### Calculated work function and density of states near the Fermi level of films that contain platinum

For 11 films that contain platinum I calculated the work function and density of states near the Fermi level with optB88-vdW, using CP2K 2026.2, and the following table sets out the results. The geometries used here come from an earlier relaxation with r2SCAN, which is a different method.

```
crystal         crystal structure    film  work function (eV)  DOS within 0.2 eV of the Fermi level (states/eV per atom)
MgNbPt2(110)               P4/mmm  10.1 Å               4.588                                                        0.6
Sc2Pt3Si2(010)               Pbam  13.0 Å               3.774                                                        0.4
PtRu(100)                  Pmn2_1   8.2 Å               5.231                                                        1.5
BaPt4Si4(001)                I4/m   9.2 Å               4.228                                                        0.4
TiPt3(111)             Cu3Au type   9.0 Å               5.463                                                        0.5
AgPtBi2(10-10)              P-3m1  11.5 Å               4.219                                                        0.4
PtGe(001)                    Pnma   6.1 Å               4.803                                                        0.5
Pt3Ru2(10-11)                R-3m   9.4 Å               5.348                                                        1.3
Ta8Pt(100)                 I4/mmm  19.2 Å               4.235                                                        0.9
Al4CuPt(11-20)               R-3m   4.1 Å               4.702                                                        0.6
HgPt3(111)             Cu3Au type  11.5 Å               5.474                                                        1.0
```

Broadly, I see density of states near the Fermi level and work function rising and falling together here, in the sense that a higher density of states near the Fermi level tends to come with a larger work function. Not every pair fits. For Ta8Pt(100) and TiPt3(111) the density of states near the Fermi level is 0.9 states/eV per atom and 0.5 states/eV per atom, the work function 4.235 eV and 5.463 eV, so Ta8Pt(100) has the smaller work function in spite of its higher density of states near the Fermi level. At one end of the range in work function stands HgPt3(111) with 5.474 eV, at the other Sc2Pt3Si2(010) with 3.774 eV.